We report calculated linear thermal expansion coefficient at 300 K, static permittivity and shear modulus for 12 crystals of space group Pm-3m that contain sulfur. Calculations used PBEsol in VASP.

```
crystal,linear thermal expansion at 300 K (×10⁻⁶/K),static relative permittivity,shear modulus (GPa)
Na8SeS3,25.2,6.90,17.7
Sr4Se3S,14.5,11.98,30.4
K8Se3S,27.5,6.17,9.0
Li8TeS3,24.4,8.09,28.1
Li8Te3S,25.1,8.47,21.8
K8SeS3,27.0,6.16,9.7
Ca4TeS3,16.3,14.88,35.6
Li8SeS3,22.4,7.54,31.7
Ba4Se3S,14.1,14.92,23.6
Mg4Se3S,17.4,19.04,46.7
Ba4SeS3,13.4,15.24,25.1
Sr4TeS3,15.8,14.28,29.9
```

The data show a general trend of static permittivity falling with increasing linear thermal expansion coefficient at 300 K. Mg4Se3S deviates from this trend: its linear thermal expansion coefficient at 300 K (17.4 ×10⁻⁶/K) exceeds that of Sr4Se3S (14.5 ×10⁻⁶/K), yet its static permittivity (19.04) is higher than that of Sr4Se3S (11.98). A further deviation occurs for Li8Te3S and Li8SeS3. With linear thermal expansion coefficient at 300 K values of 25.1 ×10⁻⁶/K and 22.4 ×10⁻⁶/K, Li8Te3S has the larger linear thermal expansion coefficient at 300 K, yet its static permittivity (8.47) is higher than that of Li8SeS3 (7.54). For Li8SeS3 7.54, Na8SeS3 6.90, K8SeS3 6.16, where a single element is replaced by its heavier homologue, the static permittivity falls at every step. Mean static permittivity: 8.03 for the 3 crystals that contain lithium, 12.17 for the rest. The highest static permittivity is found for Mg4Se3S, the lowest static permittivity for K8SeS3.